## Results for crystals that contain indium: mean nearest-neighbour distance, formation energy and density

Below are mean nearest-neighbour distance, formation energy and density for 9 crystals that contain indium, as obtained from calculations with PBE in CP2K 2026.2. The column for mean atomic mass is computed from the formula alone. PBE usually gives volumes slightly larger than measured, and so densities slightly too low.

\begin{tabular}{lrrrrr}
\hline
crystal & structure & mean nearest-neighbour distance (Å) & formation energy (eV/atom) & density (g/cm³) & mean atomic mass (u) \\
\hline
In4BAs2P3 & R3m & 2.45 & 0.04 & 4.74 & 71.29 \\
Al2GaInSb4 & I-42m & 2.72 & -0.17 & 4.75 & 90.69 \\
GaInAsP & Pmm2 & 2.49 & -0.30 & 4.78 & 72.61 \\
YSc4Al2InN8 & Pm & 2.16 & -1.37 & 4.98 & 34.35 \\
In2BAs2P & I-4m2 & 2.40 & 0.10 & 5.08 & 70.21 \\
Ba4NbInO8 & C2/m & 2.26 & -2.58 & 6.03 & 63.22 \\
Ga3In4BN8 & Pm & 1.93 & -0.08 & 6.23 & 49.46 \\
InCuSe2 & C2/m & 2.70 & -0.29 & 6.63 & 84.08 \\
In8CuAg3 & C222 & 2.91 & -0.03 & 7.91 & 108.81 \\
\hline
\end{tabular}

In8CuAg3 has the largest mean nearest-neighbour distance, at 2.91 Å. Ga3In4BN8 has the smallest, at 1.93 Å. Where the mean nearest-neighbour distance is larger, the mean atomic mass is usually higher too. Compared with Ga3In4BN8, YSc4Al2InN8 has a larger mean nearest-neighbour distance (2.16 Å against 1.93 Å) but a lower mean atomic mass (34.35 u against 49.46 u), contrary to the tendency.